In this experiment the layer spacing, electron affinity, ionisation energy and mean nearest-neighbour distance of 9 sheets that contain tellurium were computed with rVV10, and the unnamed code was used for all runs. The table collects the results.

```
crystal                       form  layer spacing (Å)  electron affinity (eV)  ionisation energy (eV)  mean nearest-neighbour distance (Å)
WTe2                      2 layers               7.14                    3.82                   4.787                                 2.77
PdPtTe4O10                2 layers               5.07                    4.08                   4.546                                 1.95
As2Te2S     turned 180°, Te over S               9.79                    4.36                   5.053                                 2.82
SnSb2Te4                  2 layers              14.05                    4.54                   4.905                                 3.11
CrSiTe3                   2 layers               6.94                    4.61                   5.161                                 2.56
GeSbTe3                   2 layers               7.11                    4.67                   4.964                                 2.71
ThTe2I2                   3 layers               7.20                    4.74                   5.479                                 3.03
ScInTe3                   2 layers              10.89                    4.85                   5.254                                 2.86
BiSbTeSe2     parallel, Se over Te               9.83                    5.09                   5.576                                 2.96
```

As a rule, where the layer spacing is larger, the mean nearest-neighbour distance is larger too. Compare ScInTe3 with ThTe2I2: although ScInTe3 has the larger layer spacing, 10.89 Å as opposed to 7.20 Å, its mean nearest-neighbour distance (2.86 Å) is smaller than that of ThTe2I2 (3.03 Å). Of all crystals in the table, SnSb2Te4 has the largest mean nearest-neighbour distance, at 3.11 Å, and PdPtTe4O10 the smallest, at 1.95 Å.